The following table holds calculated values. It gives the change in volume per atom and density of states near the Fermi level for 16 point defects in crystals that contain niobium. The calculations used rev-vdW-DF2 in CP2K.

| crystal | crystal structure | defect | change in volume (%) | DOS within 0.4 eV of the Fermi level (states/eV per atom) |
|---|---|---|---|---|
| ZrTi3NbN5 | I4mm | 20% S | 13.7 | 0.420 |
| NbS2 | R3m | 25% Sb | 7.4 | 0.453 |
| Ta2NbN3 | P-6 | 25% Bi | 5.9 | 0.251 |
| HfNbS4 | P-3m1 | 6.25% Bi | 3.8 | 0.347 |
| Nb4AsP3 | C2 | 25% Hf | 3.0 | 0.463 |
| Hf2TaNbC4 | P2/m | 25% B | 2.6 | 0.260 |
| TiNbAlC | P-3m1 | 25% Hf | 2.2 | 0.349 |
| Nb2Mo2Se3S5 | P3m1 | 11.1% Sb | 0.5 | 0.421 |
| Ta3NbS8 | C2/m | 12.5% P | 0.4 | 0.441 |
| Nb2AsP | Imm2 | 11.1% Si | 0.3 | 0.343 |
| NbWCN | P3m1 | 25% Ta | -0.2 | 0.245 |
| NbGeC2 | P3m1 | 25% Ta | -0.3 | 0.321 |
| NbC | rock salt | 12.5% N | -0.4 | 0.339 |
| TaNb3N4 | P-6m2 | W-doped, cell of 32 atoms | -0.4 | 0.090 |
| NbWTe2S2 | P-6m2 | 25% P | -0.8 | 0.694 |
| NbSi2 | P6_222 | 16.7% V | -2.1 | 0.345 |

No clear link between the density of states near the Fermi level and the change in volume per atom appears in this table. Compare ZrTi3NbN5 with 20% S with Nb2Mo2Se3S5 with 11.1% Sb. Their density of states near the Fermi level is close, at 0.420 states/eV per atom and 0.421 states/eV per atom. Their change in volume per atom is clearly different, at 13.7 % and 0.5 %. The largest change in volume per atom belongs to ZrTi3NbN5 with 20% S. The smallest change in volume per atom belongs to NbSi2 with 16.7% V.